## Maximum shift of a host atom and outward shift of the neighbours of gold vacancies

Each row is one of 16 gold vacancies. The columns give the maximum shift of a host atom and outward shift of the neighbours. These are calculated values (PBE, Quantum ESPRESSO).

```
crystal  crystal structure                                                                  defect  max. shift of a host atom (Å)  mean outward shift of neighbours (Å)
CdAu3           Cu3Au type                                            Au vacancy, cell of 31 atoms                           0.12                                  -0.1
LaAu2                 Imma                                            Au vacancy, cell of 23 atoms                           0.23                                  -0.2
TiAu                P4/nmm                                            Au vacancy, cell of 31 atoms                           0.07                                   0.0
ZnAu             CsCl type                                            Au vacancy, cell of 31 atoms                           0.08                                  -0.1
MgAu             CsCl type                                            Au vacancy, cell of 31 atoms                           0.03                                   0.0
Au                     bcc                                            Au vacancy, cell of 31 atoms                           0.10                                  -0.1
RbAu3O2              P-3m1                                            Au vacancy, cell of 35 atoms                           0.69                                   0.2
Na2AuAs               Cmcm                                            Au vacancy, cell of 31 atoms                           0.11                                   0.0
AuPd3           Cu3Au type                                            Au vacancy, cell of 31 atoms                           0.05                                  -0.1
ScAuGe              P6_3mc                                            Au vacancy, cell of 35 atoms                           0.20                                  -0.2
Au2Bi          cubic Laves                                            Au vacancy, cell of 23 atoms                           0.12                                  -0.1
Au2Pd               I4/mmm                                            Au vacancy, cell of 26 atoms                           0.05                                   0.0
AuPd                  R-3m                                            Au vacancy, cell of 31 atoms                           0.07                                  -0.1
Au2Pb          cubic Laves                                            Au vacancy, cell of 23 atoms                           0.07                                   0.0
YAuO2             P6_3/mmc  Au vacancy, −1.5% biaxial strain in the (0001) plane, cell of 31 atoms                           0.14                                   0.1
ScAu3             P6_3/mmc                                            Au vacancy, cell of 23 atoms                           0.07                                   0.0
```

In this table, maximum shift of a host atom and outward shift of the neighbours show no clear relation. The Au vacancy in MgAu has the smallest maximum shift of a host atom of all entries. The Au vacancy in RbAu3O2 has the largest maximum shift of a host atom.